Calculated density, volume per atom and formation energy of crystals of space group P4/mmm

Calculations with r2SCAN in VASP gave the density, volume per atom and formation energy of 14 crystals of space group P4/mmm, which the table reports.

```
crystal    density (g/cm³)  volume per atom (Å³)  formation energy (eV/atom)
Cs2ScAuI6             4.97                  42.4                       -1.39
Pb4Te3Se              7.97                  33.6                       -0.53
Ba6GaBiO2             5.83                  32.3                       -1.55
Ba6SiGeO2             5.14                  30.9                       -1.44
Sr6GaBiO2             5.12                  27.1                       -1.60
LiBiS2                5.40                  21.5                       -0.79
Ta6PtRh              16.71                  17.2                       -0.18
TaNbRu2              12.36                  16.0                       -0.31
Ba2NbPbO6             7.09                  15.7                       -2.67
La2ZrPbO6             7.19                  15.5                       -2.61
TiNbAl5Cu             4.56                  15.4                       -0.30
BaSrZr2O6             5.73                  14.6                       -3.62
Ti2AlRu3              8.38                  14.1                       -0.85
CaHgF4                6.28                  14.0                       -2.93
```

In the table, the density of Ta6PtRh (16.71 g/cm³) is the highest, and that of TiNbAl5Cu (4.56 g/cm³) the lowest. No consistent trend connects the density with the volume per atom here. The density follows from two quantities: mean atomic mass in u and volume per atom in Å³. Their ratio, times 1.6605, is the density in g/cm³. For Ba6GaBiO2 and BaSrZr2O6, the density nearly coincides (5.83 g/cm³, 5.73 g/cm³), while the volume per atom separates them (32.3 Å³, 14.6 Å³).